The table below lists the basal-plane product of resistivity and mean free path, volume per atom, Drude plasma energy and density of states near the Fermi level of 8 crystals of space group R-3m, which we calculate with PBEsol in VASP.

| crystal | basal-plane product of resistivity and mean free path (×10⁻¹⁶ Ω m²) | volume per atom (Å³) | Drude plasma energy (eV) | DOS within 0.2 eV of the Fermi level (states/eV per atom) |
|---|---|---|---|---|
| Ba2N | 22.665 | 33.206 | 2.2 | 0.667 |
| Hf3N2 | 24.868 | 13.538 | 3.2 | 0.352 |
| ZrHfC2 | 30.597 | 12.474 | 3.3 | 0.150 |
| Y | 14.291 | 30.844 | 3.4 | 1.521 |
| Sc2AsO | 13.608 | 15.030 | 3.9 | 0.441 |
| Sc2AsS | 14.478 | 18.504 | 4.9 | 0.374 |
| AlCu2Pt | 6.967 | 13.259 | 6.6 | 0.389 |
| Ru | 4.618 | 13.350 | 7.6 | 0.852 |

The basal-plane product of resistivity and mean free path and the Drude plasma energy largely run against each other: a larger basal-plane product of resistivity and mean free path usually comes with a lower Drude plasma energy. Compared with Ba2N, ZrHfC2 has a larger basal-plane product of resistivity and mean free path, 30.597 ×10⁻¹⁶ Ω m² against 22.665 ×10⁻¹⁶ Ω m², but a Drude plasma energy that is higher, 3.3 eV against 2.2 eV. Ru has the highest Drude plasma energy in the table, 7.6 eV, and Ba2N has the lowest, 2.2 eV.